## Calculated values: Debye temperature, elastic constant C33 and minimum optical phonon frequency of crystals of three elements

The table below lists the Debye temperature, elastic constant C33 and minimum optical phonon frequency of 10 crystals of three elements, calculated with PET-MAD-S 1.6 in UPET 0.3.1.

| crystal | structure | elastic Debye temperature (K) | C33 (GPa) | min. optical phonon at Γ (cm⁻¹) |
|---|---|---|---|---|
| Ti2VC3 | I4/mmm | 887 | 527.96 | 209 |
| Ta4NbP5 | P-6m2 | 434 | 367.16 | 75 |
| GaBiN2 | P4/mmm | 418 | 273.46 | −284 |
| Ga3As2N | P3m1 | 341 | 188.35 | 58 |
| SrZrAs2 | R-3m | 341 | 124.40 | 107 |
| TaMoC2 | R3m | 294 | 257.65 | 98 |
| ScAuC | P6_3mc | 282 | 155.76 | −570 |
| In2AsP | P3m1 | 257 | 119.83 | 41 |
| Mg4TeSe3 | P3m1 | 238 | 69.64 | 37 |
| Tl3Br2Cl | P-6m2 | 107 | 34.26 | 25 |

Crystals with a higher Debye temperature generally have a higher elastic constant C33 as well. Compared with TaMoC2, SrZrAs2 has a higher Debye temperature (341 K versus 294 K) but a lower elastic constant C33 (124.40 GPa versus 257.65 GPa), contrary to the general pattern. For the 3 crystals that contain carbon, the mean Debye temperature comes to 488 K, whereas the other crystals average 305 K. The phonon table reports imaginary frequencies as negative values, and any such value indicates that the structure is not stable in this form.